# Computed effective hole mass, volume per atom, density and effective electron mass of crystals that contain barium

This entry collects effective hole mass, volume per atom, density and effective electron mass of 10 crystals that contain barium, each obtained with PBEsol in VASP 6.6.1.

```
crystal              hole mass (mₑ)  volume per atom (Å³)  density (g/cm³)  electron mass (mₑ)
BaCaMg4P4 (P2/m)               0.34                 22.93             2.89               0.365
BaAlGaCl2O3 (P-62c)            0.88                 16.44             4.45               0.355
Ba3SrS6 (Imm2)                 1.07                 26.59             4.32               0.603
BaCaH4 (Pmn2_1)                1.11                 14.64             3.43               1.133
Ba3ZrTi2O9 (P-3m1)             1.13                 13.29             6.19               0.584
Ba2SrTi3O9 (Cm)                1.15                 12.50             5.76               0.749
BaBi2Cl8 (C2/m)                1.20                 25.25             5.02               0.625
Ba2Sc4ZrHfO12 (Pm)             1.51                 12.54             6.07               1.380
Ba3HfSn2O9 (P4/mmm)            1.79                 14.11             7.63               0.251
Ba2RuH6 (Fm-3m)                4.73                 13.84             5.09               1.139
```

The density of Ba3HfSn2O9, 7.63 g/cm³, is the highest density listed, while that of BaCaMg4P4, 2.89 g/cm³, is the lowest density. A higher density generally goes with a larger effective hole mass across these crystals. The tendency does not hold for Ba3ZrTi2O9 and Ba2RuH6. With a higher density (6.19 g/cm³ against 5.09 g/cm³), Ba3ZrTi2O9 still has a smaller effective hole mass (1.13 mₑ against 4.73 mₑ). The density barely separates BaBi2Cl8 (5.02 g/cm³) from Ba2RuH6 (5.09 g/cm³). The effective hole mass does: 1.20 mₑ against 4.73 mₑ.